## Table of mean nearest-neighbour distance, formation energy and density for crystals of space group Pm that contain phosphorus

This table contains 12 crystals of space group Pm that contain phosphorus with their mean nearest-neighbour distance, formation energy and density, calculated with PBEsol in VASP. Mean atomic mass is derived from the formula, not from the calculations.

| crystal | mean nearest-neighbour distance (Å) | formation energy (eV/atom) | density (g/cm³) | mean atomic mass (u) |
|---|---|---|---|---|
| Al4AsPN2 | 2.04 | -0.62 | 3.26 | 30.2 |
| Al2InBSb2AsP | 2.36 | 0.03 | 4.67 | 66.1 |
| AlGa3As2P2 | 2.38 | -0.38 | 4.34 | 56.0 |
| Al2Ga2SbP3 | 2.40 | -0.36 | 3.82 | 51.0 |
| Al2Ga2InAs3P2 | 2.42 | -0.35 | 4.35 | 59.5 |
| TaNbP2 | 2.42 | -0.45 | 7.95 | 84.0 |
| Ga3In3As4P2 | 2.45 | -0.24 | 5.18 | 76.3 |
| Al6Sb3As2P | 2.49 | -0.25 | 3.84 | 59.0 |
| AlGa3Sb3P | 2.51 | -0.14 | 4.96 | 79.1 |
| NaLaZn2Cd2P4 | 2.58 | -0.51 | 5.11 | 64.1 |
| In8As5P3 | 2.58 | -0.19 | 5.29 | 86.6 |
| In4As3P | 2.59 | -0.19 | 5.39 | 89.4 |

Mean atomic mass and mean nearest-neighbour distance tend to rise together across the table. TaNbP2 departs from the tendency relative to NaLaZn2Cd2P4: mean atomic mass 84.0 u against 64.1 u, mean nearest-neighbour distance 2.42 Å against 2.58 Å. Its mean nearest-neighbour distance is thus smaller although its mean atomic mass is higher. Among the crystals listed, mean nearest-neighbour distance is largest for In4As3P and smallest for Al4AsPN2, with 2.59 Å and 2.04 Å respectively.